Here are the volume per atom and density I got for 6 crystals of space group Im-3m that contain iodine. All values were calculated in VASP 6.6.1 with PBE.

| crystal | volume per atom (Å³) | density (g/cm³) |
|---|---|---|
| Y4I | 35.34 | 4.5 |
| B7I | 9.77 | 4.3 |
| Ga4ICl3 | 27.31 | 3.9 |
| Ge4I | 29.06 | 4.8 |
| CsI3 | 51.30 | 4.2 |
| NbI7 | 32.15 | 6.3 |

The density ranged from 3.9 g/cm³ for Ga4ICl3 up to 6.3 g/cm³ for NbI7. There was no clear trend between the volume per atom and the density in this set. Density is the mean atomic mass divided by the volume per atom. With the mass in u and the volume in Å³, multiplying by 1.6605 gives g/cm³.